## Results for crystals of space group P31m that contain sulfur: density, lattice parameter c and band gap

This entry records density, lattice parameter c and band gap of 6 crystals of space group P31m that contain sulfur. The values were calculated with LDA, using VASP. The mean atomic mass needed no calculation beyond the formula.

```
crystal	density (g/cm³)	c (Å)	mean atomic mass (u)	band gap (eV)
TaPbSeS	9.4	9.06	124.80	0.0
Cd2Hg3PbSe3S3	6.9	6.82	113.91	0.3
Ta3Pb3SeS5	9.2	8.92	116.98	0.0
CdHg3Pb2Se3S3	6.9	6.89	121.81	0.0
Zn6Te3Se2S	5.6	6.68	80.42	0.4
Mg6Te2SeS3	3.1	6.76	48.02	1.9
```

Of the crystals listed, TaPbSeS had the largest lattice parameter c, 9.06 Å, and Zn6Te3Se2S the smallest lattice parameter c, 6.68 Å. On the whole, a higher density went with a larger lattice parameter c in this table. Zn6Te3Se2S and Mg6Te2SeS3 did not fit the tendency. Zn6Te3Se2S had the higher density, 5.6 g/cm³ against 3.1 g/cm³, and still the smaller lattice parameter c, 6.68 Å against 6.76 Å.

Measured volumes are usually slightly larger than those from LDA, so the calculated densities are slightly too high. Whether every crystal listed here can actually be made was not established by these calculations. Some are known only as calculated structures.